The table below collects the density and volume per atom for 11 crystals of space group C2/m that contain tellurium, computed with PBE in VASP 6.6.1. The mean atomic mass column isn't a calculated result, since it simply follows from the formula.

<table>
<tr><th>crystal</th><th>density (g/cm³)</th><th>volume per atom (Å³)</th><th>mean atomic mass (u)</th></tr>
<tr><td>PtTe2</td><td>9.638</td><td>25.86</td><td>150.09</td></tr>
<tr><td>Co3Bi2Te2</td><td>8.764</td><td>23.01</td><td>121.42</td></tr>
<tr><td>NiPdTe4</td><td>7.699</td><td>24.28</td><td>112.59</td></tr>
<tr><td>Ni5Te8</td><td>7.678</td><td>21.87</td><td>101.10</td></tr>
<tr><td>PdTeSe</td><td>7.606</td><td>22.78</td><td>104.33</td></tr>
<tr><td>Mn3NiTe4</td><td>7.014</td><td>21.72</td><td>91.74</td></tr>
<tr><td>Ca2HfTeO6</td><td>5.818</td><td>13.76</td><td>48.22</td></tr>
<tr><td>Sb4Te3Se3</td><td>5.747</td><td>31.98</td><td>110.68</td></tr>
<tr><td>Zn2Si2Te3S3</td><td>4.848</td><td>22.81</td><td>66.59</td></tr>
<tr><td>Ca2ZrTeO6</td><td>4.715</td><td>13.91</td><td>39.50</td></tr>
<tr><td>Ca2TiTeO6</td><td>4.522</td><td>12.91</td><td>35.16</td></tr>
</table>

If we look down the volume per atom column, Sb4Te3Se3 has the largest volume per atom, 31.98 Å³, while Ca2TiTeO6 has the smallest volume per atom, 12.91 Å³. There's a trend here: go to a higher mean atomic mass and the volume per atom tends to be larger too. Not every pair fits. With 121.42 u, Co3Bi2Te2 has a higher mean atomic mass than Sb4Te3Se3 (110.68 u), and still its volume per atom of 23.01 Å³ is smaller than that of Sb4Te3Se3, 31.98 Å³. Look at NiPdTe4 and Sb4Te3Se3. Their mean atomic mass is nearly the same (112.59 u, 110.68 u), but the volume per atom is not: 24.28 Å³ for NiPdTe4, 31.98 Å³ for Sb4Te3Se3.